This brief covers 9 hydrogen interstitials. Their maximum shift of a host atom and defect formation energy were calculated with PBE, run in VASP.

```
crystal  crystal structure                            defect  max. shift of a host atom (Å)  defect formation energy (eV)
MgZnO2                P3m1  H interstitial, cell of 37 atoms                          0.766                         1.569
Te                  P3_121  H interstitial, cell of 28 atoms                          0.477                         0.933
GaInO3                 R-3  H interstitial, cell of 41 atoms                          0.420                         0.851
LiHg             CsCl type  H interstitial, cell of 33 atoms                          0.310                         0.599
TiSn3S8               R-3m  H interstitial, cell of 25 atoms                          0.262                        -0.091
Ga2O3                 R-3c  H interstitial, cell of 41 atoms                          0.236                         1.964
Ru                     hcp  H interstitial, cell of 37 atoms                          0.037                         0.288
Pd                     fcc  H interstitial, cell of 28 atoms                          0.020                        -0.119
Sc3In             P6_3/mmc  H interstitial, cell of 25 atoms                          0.010                        -0.665
```

The defect formation energy and the maximum shift of a host atom broadly move together: crystals with a higher defect formation energy generally have a larger maximum shift of a host atom. For the H interstitial in Ga2O3 and the H interstitial in GaInO3 the order is different: the H interstitial in Ga2O3 has the higher defect formation energy (1.964 eV versus 0.851 eV), while its maximum shift of a host atom (0.236 Å) is smaller than that of the H interstitial in GaInO3 (0.420 Å).

The defect formation energy of the H interstitial in Ga2O3 is the highest in the table, at 1.964 eV, and that of the H interstitial in Sc3In the lowest, at -0.665 eV. Averaged over the 3 crystals that contain oxygen, the defect formation energy is 1.461 eV. The remaining crystals average 0.158 eV.